Computed density of states near the Fermi level and mean nearest-neighbour distance of selected crystals of three elements

Listed below are 13 crystals of three elements together with their density of states near the Fermi level and mean nearest-neighbour distance. All values were obtained from LDA calculations performed in CP2K 2026.2.

```
crystal     structure  DOS within 0.2 eV of the Fermi level (states/eV per atom)  mean nearest-neighbour distance (Å)
RbMnBi         P4/nmm                                                       0.62                                 3.08
Zr2PC           P-3m1                                                       0.57                                 2.40
GePb6C             Pm                                                       0.42                                 2.51
ZrTi3N4          Cmmm                                                       0.40                                 2.11
CoBN2           P-6m2                                                       0.39                                 1.61
TiAl6Ni          C2/m                                                       0.39                                 2.57
ZrCdAg2       Heusler                                                       0.36                                 2.86
ZrAlCu2       Heusler                                                       0.30                                 2.65
Zr2InC       P6_3/mmc                                                       0.28                                 2.48
Ga2PN            R-3m                                                       0.28                                 2.27
YB2C2          P4/mbm                                                       0.17                                 1.73
MgAgAs   half-Heusler                                                       0.12                                 2.67
Mg5TeS4          R-3m                                                       0.05                                 2.64
```

Values of the density of states near the Fermi level lie between 0.05 states/eV per atom, for Mg5TeS4, and 0.62 states/eV per atom, for RbMnBi. In this table, the density of states near the Fermi level and the mean nearest-neighbour distance show no clear relation.